### Calculated ionisation energy, electron affinity and band gap of films with (0001) faces

For 7 films with (0001) faces, the ionisation energy, electron affinity and band gap have been calculated with r2SCAN+D4, using VASP 6.6.1. The results are collected in the table below. Prior to these calculations, the crystal structures had been relaxed with PBEsol.

```
crystal      crystal structure    film  ionisation energy (eV)  electron affinity (eV)  band gap (eV)
Rb3Sb(0001)           P6_3/mmc  22.3 Å                    2.07                     1.6          0.516
Al2O3(0001)               R-3c   4.3 Å                    5.83                     1.8          4.074
LaCl3(0001)             P6_3/m   8.6 Å                    7.38                     2.9          4.492
Si3N4(0001)             P6_3/m   7.3 Å                    6.00                     3.6          2.358
SiO2(0001)              P3_221   9.1 Å                    8.73                     4.4          4.325
In2O3(0001)               R-3c   9.7 Å                    6.78                     4.8          1.963
Lu2S3(0001)               R-3c  12.0 Å                    7.50                     4.9          2.573
```

The electron affinity ranges from 1.6 eV for Rb3Sb(0001) to 4.9 eV for Lu2S3(0001). Where the electron affinity is larger, the ionisation energy is usually higher too. Si3N4(0001) and LaCl3(0001) form an exception: the larger electron affinity belongs to Si3N4(0001) (3.6 eV, compared with 2.9 eV), whereas its ionisation energy (6.00 eV) is lower than that of LaCl3(0001) (7.38 eV).